**Data on lead-doped crystals: distance to the site's neighbours, density of states near the Fermi level and change in volume per atom**

Calculations with PBEsol in the unnamed code provided the distance to the site's neighbours, density of states near the Fermi level and change in volume per atom for the 12 lead-doped crystals in the following table.

\begin{tabular}{lrrrrr}
\hline
crystal & crystal structure & defect & mean distance to neighbours (Å) & DOS within 0.4 eV of the Fermi level (states/eV per atom) & change in volume (\%) \\
\hline
Pt & fcc & Pb-doped, cell of 27 atoms & 2.806 & 1.35 & 1.6 \\
FeNi3 & Cu3Au type & Pb-doped, cell of 32 atoms & 2.607 & 0.95 & 3.8 \\
FeCo & CsCl type & Pb-doped, cell of 32 atoms & 2.563 & 0.88 & 2.8 \\
Al & I4/mmm & Pb-doped, cell of 36 atoms & 2.981 & 0.40 & 2.9 \\
NiSi2 & fluorite & Pb-doped, cell of 48 atoms & 2.702 & 0.37 & 5.0 \\
Au5Sn & R32 & Pb-doped, cell of 24 atoms & 2.991 & 0.27 & 0.9 \\
WSi2 & I4/mmm & Pb-doped, cell of 48 atoms & 2.784 & 0.27 & 2.8 \\
NbN & NiAs type & Pb-doped, cell of 36 atoms & 2.426 & 0.26 & 2.6 \\
Al3Pt2 & P-3m1 & Pb-doped, cell of 45 atoms & 2.928 & 0.19 & 1.6 \\
GaInSb2 & R3m & Pb-doped, cell of 32 atoms & 2.909 & 0.14 & 1.3 \\
Ga2In2AsN3 & R3m & Pb-doped, cell of 32 atoms & 2.286 & 0.13 & 1.5 \\
Sn & diamond & Pb-doped, cell of 32 atoms & 2.891 & 0.10 & 0.6 \\
\hline
\end{tabular}

For density of states near the Fermi level, the extremes are Pb-doped Pt with 1.35 states/eV per atom and Pb-doped Sn with 0.10 states/eV per atom. Where the change in volume per atom is larger, the density of states near the Fermi level is in most cases higher too. This does not hold for Pb-doped NiSi2 and Pb-doped Pt. The change in volume per atom of Pb-doped NiSi2 is larger (5.0 % against 1.6 %), while its density of states near the Fermi level is lower (0.37 states/eV per atom against 1.35 states/eV per atom). In the data for Pb-doped Al3Pt2 and Pb-doped Au5Sn, too, the tendency does not hold. The change in volume per atom is larger for Pb-doped Al3Pt2 (1.6 %) than for Pb-doped Au5Sn (0.9 %), yet the density of states near the Fermi level of Pb-doped Al3Pt2 is lower, with 0.19 states/eV per atom against 0.27 states/eV per atom.